## Sheets that contain bromine: band gap, electron affinity and ionisation energy

The table lists the band gap, electron affinity and ionisation energy of 7 sheets that contain bromine, calculated with HSE06@PBE in GPAW. The crystal structures were relaxed with rev-vdW-DF2 before these calculations.

| crystal | form | band gap (eV) | electron affinity (eV) | ionisation energy (eV) |
|---|---|---|---|---|
| PbBr2 | 4 layers | 3.4 | 4.1 | 7.41 |
| SnPbBr4 | single layer | 3.1 | 4.0 | 7.03 |
| Al2InTlBr8 | 2 layers | 3.0 | 3.7 | 6.73 |
| GaSBr | 2 layers | 2.2 | 4.7 | 6.99 |
| InBr | 2 layers | 1.9 | 2.8 | 4.74 |
| Ge2PBr | 2 layers | 1.6 | 4.1 | 5.72 |
| Sn2AsBr | 2 layers | 0.7 | 4.6 | 5.28 |

PbBr2 has the highest ionisation energy in the table, 7.41 eV, and InBr has the lowest ionisation energy, 4.74 eV. There is a tendency for the ionisation energy to be higher when the band gap is larger. Al2InTlBr8 and GaSBr run counter to this tendency. The band gap of Al2InTlBr8 (3.0 eV) exceeds that of GaSBr (2.2 eV), whereas the ionisation energy of Al2InTlBr8 (6.73 eV) is lower than that of GaSBr (6.99 eV).